Band gaps of crystals that contain tin

The workflow computed band gaps for 16 crystals that contain tin. It used HSE06@PBE as the method and GPAW as the program. The results are collected in the following table. Before these calculations, the structures had been relaxed with PBE. The chemical formula alone gives the mean atomic mass. It is listed for reference, not as a calculated result.

\begin{tabular}{lrrr}
\hline
crystal & structure & band gap (eV) & mean atomic mass (u) \\
\hline
CaSnF6 & R-3 & 7.728 & 34.10 \\
RbTlSnF6 & P3m1 & 6.225 & 58.06 \\
Hf3SnO8 & P-43m & 5.501 & 65.18 \\
Si3SnO8 & P3m1 & 4.967 & 27.58 \\
ZrSnO4 & Pmn2\_1 & 3.726 & 45.66 \\
SnSiO4 & I4\_1/amd & 3.721 & 35.13 \\
SnSiO4 & I4\_1/a & 3.434 & 35.13 \\
SnO2 & I4/m & 3.238 & 50.24 \\
LiLaSn2O6 & Fm-3m & 3.133 & 47.93 \\
MgSnO2 & P2\_1/m & 2.809 & 43.75 \\
ZnSnO3 & R3c & 2.732 & 46.42 \\
CdSnO3 & R-3 & 2.446 & 55.82 \\
Si7SnC8 & Pm & 2.429 & 25.71 \\
K2Sn2O3 & R-3m & 1.889 & 51.94 \\
LiAlSn2P4 & I-4 & 1.827 & 49.40 \\
GeSn5O6 & Cm & 1.134 & 63.51 \\
\hline
\end{tabular}

The band gap is largest for CaSnF6 (7.728 eV) and smallest for GeSn5O6 (1.134 eV). In this table, the band gap and the mean atomic mass show no clear relation. The band gap is almost equal for CdSnO3 (2.446 eV) and Si7SnC8 (2.429 eV). The mean atomic mass, however, is 55.82 u for the first and 25.71 u for the second.